This table holds formation energy, mean nearest-neighbour distance and effective electron mass of 12 crystals that contain lead, all worked out by calculation in VASP with HSE06.

| crystal | structure | formation energy (eV/atom) | mean nearest-neighbour distance (Å) | electron mass (mₑ) |
|---|---|---|---|---|
| ScTaPb2O6 | Fm-3m | -2.435 | 2.1690 | 0.28 |
| Ca2PbO4 | I4/mmm | -1.939 | 2.1120 | 0.40 |
| Cs3RbPb4Br12 | Im-3m | -1.437 | 3.2240 | 0.22 |
| CsRb3Pb4Br12 | Im-3m | -1.406 | 3.2178 | 0.22 |
| CaPb2O5 | C2/c | -1.320 | 2.0887 | 0.26 |
| PbSe | rock salt | -0.613 | 3.0856 | 0.15 |
| Zn3PbTe4 | P-43m | -0.430 | 2.7544 | 0.16 |
| ZnPb3Te4 | P-43m | -0.287 | 2.8719 | 0.23 |
| Hg3PbTe4 | P-43m | -0.229 | 2.9003 | 0.20 |
| MgPbP2 | I-42d | -0.163 | 2.5593 | 0.11 |
| Cd2SnPbP4 | I-4 | -0.046 | 2.5452 | 0.05 |
| ZnPbP2 | I-42d | -0.040 | 2.4504 | 0.04 |

Broadly, as the effective electron mass rises here, the formation energy falls. CaPb2O5 and Cs3RbPb4Br12 are an exception. The effective electron mass of CaPb2O5, 0.26 mₑ, exceeds that of Cs3RbPb4Br12, 0.22 mₑ, yet the formation energy of CaPb2O5 is higher: -1.320 eV/atom against -1.437 eV/atom. The 3 crystals that contain phosphorus have a mean effective electron mass of 0.07 mₑ. The others average 0.24 mₑ. At the top of the range in effective electron mass stands Ca2PbO4, with 0.40 mₑ. At the bottom stands ZnPbP2, with 0.04 mₑ.